## Crystals of three elements, calculated minimum direct gap, density and volume per atom

This table holds calculated minimum direct gap, density and volume per atom for 11 crystals of three elements. The calculations used rev-vdW-DF2 and were run in VASP. Mean atomic mass comes from the chemical formula, not from the calculations.

```
crystal          minimum direct gap (eV)  mean atomic mass (u)  density (g/cm³)  volume per atom (Å³)
GaAlN2 (R3m)                       2.623                 31.18              4.7                 11.07
Al3B5N8 (Imm2)                     2.363                 15.44              2.5                 10.16
Mg4Te3Se (P4mm)                    1.769                 69.87              4.0                 28.91
WTeS (R3m)                         1.473                114.50              8.9                 21.41
GeSn3O4 (P2_1)                     1.458                 61.59              5.6                 18.24
SbSeI (Pnma)                       1.307                109.21              5.7                 31.64
In5BiSe9 (Cm)                      0.925                 99.59              6.3                 26.43
Ca3SiSe (P3m1)                     0.770                 45.46              2.7                 28.01
NbAlTe4 (I222)                     0.592                105.05              5.0                 34.74
Cd3HgS4 (Cm)                       0.523                 83.26              5.4                 25.76
Bi2TeO2 (R3m)                      0.415                115.51              8.9                 21.56
```

Compare GeSn3O4 (density 5.6 g/cm³, mean atomic mass 61.59 u) with SbSeI (density 5.7 g/cm³, mean atomic mass 109.21 u). The densities are close, the mean atomic masses clearly differ. A higher density tends to go with a higher mean atomic mass. This is a tendency, not a strict rule.

The tendency does not hold for GeSn3O4 and NbAlTe4. Here GeSn3O4 has the higher density, 5.6 g/cm³ against 5.0 g/cm³, but a lower mean atomic mass, 61.59 u against 105.05 u. NbAlTe4 is less dense than GeSn3O4 even though its atoms are heavier. This is because its atoms take up more room, at 34.74 Å³ per atom against 18.24 Å³. Of the crystals listed, 4 contain tellurium. Their mean density is 6.7 g/cm³, against 4.7 g/cm³ for the others.